Let me start with what is in the table: 9 crystals of three elements and their shear modulus, bulk modulus and band gap, each value from an unnamed-code calculation with revPBE.

```
crystal                    shear modulus (GPa)  bulk modulus (GPa)  band gap (eV)
Al3As2P (Cmc2_1)                          40.6                  69            1.9
BaBe3O4 (P-62c)                           73.0                 125            4.5
AlRuO3 (cubic perovskite)                 84.4                 170            0.0
AlSbO3 (cubic perovskite)                107.4                 179            1.2
AlBiO3 (cubic perovskite)                109.6                 179            1.5
ScAlO3 (cubic perovskite)                124.5                 191            1.4
CrMoC2 (P4/mmm)                          155.8                 286            0.0
NbCrC2 (P4/mmm)                          165.1                 247            0.0
TaCrC2 (P4/mmm)                          180.2                 263            0.0
```

If we take just the 3 crystals that contain chromium, their band gap averages 0.0 eV, against 1.8 eV for the other crystals. On the whole, bulk modulus and band gap pull in opposite directions, in the sense that crystals whose bulk modulus is higher mostly have a smaller band gap. Not every pair fits. With 191 GPa, ScAlO3 has a higher bulk modulus than AlRuO3 (170 GPa), and still its band gap of 1.4 eV is larger than that of AlRuO3, 0.0 eV.

Measured band gaps are usually larger than those calculated with revPBE.